Minimum direct gaps across crystals that contain zinc

Let's look at 17 crystals that contain zinc. We use VASP with G0W0@PBE to calculate their minimum direct gaps, and the table sums them up. Before these calculations, we relax the crystal structures with a different method, PBEsol. We work out the mean atomic mass from the formula, so it isn't a result of the calculations.

\begin{tabular}{lrrr}
\hline
crystal & structure & minimum direct gap (eV) & mean atomic mass (u) \\
\hline
Zn3HgSe2S2 & P3m1 & 1.47 & 77.35 \\
Li2ZnCdP2 & R3m & 1.66 & 42.27 \\
Zn2CdSe3 & P3m1 & 1.67 & 80.01 \\
Zn2TeSe & P-4m2 & 1.81 & 84.33 \\
Zn2Sn2SeS3 & P3m1 & 1.96 & 67.92 \\
ZnHgPI & Pmm2 & 2.04 & 105.96 \\
Mg2ZnCdO4 & P3m1 & 2.09 & 36.30 \\
ZnBeCdTe3 & P3m1 & 2.12 & 94.93 \\
CdZnS2 & P6\_3mc & 2.31 & 60.48 \\
Zn3CdSeS3 & R3m & 2.42 & 60.46 \\
MgZn3O4 & Amm2 & 2.79 & 35.56 \\
ZrZnAl2N4 & Pm & 3.62 & 33.32 \\
MgZnO2 & P-4m2 & 3.76 & 30.42 \\
HfZn2SiO6 & R3 & 5.50 & 43.33 \\
ZnSiO3 & R32 & 5.99 & 28.29 \\
ZnF2 & rutile & 7.14 & 34.46 \\
ZnCO3 & R-3c & 7.21 & 25.08 \\
\hline
\end{tabular}

Of all these crystals, Zn3HgSe2S2 shows the smallest minimum direct gap at 1.47 eV, while ZnCO3 reaches 7.21 eV, the largest minimum direct gap here. The table shows a clear tendency. Crystals whose minimum direct gap is larger mostly have a mean atomic mass that is lower. One exception shows up with ZnBeCdTe3 and Li2ZnCdP2: ZnBeCdTe3 has the larger minimum direct gap (2.12 eV against 1.66 eV), and still its mean atomic mass is higher, 94.93 u against 42.27 u. ZnHgPI and Zn3HgSe2S2 break the pattern too: ZnHgPI has the larger minimum direct gap (2.04 eV against 1.47 eV), yet its mean atomic mass is higher, 105.96 u against 77.35 u.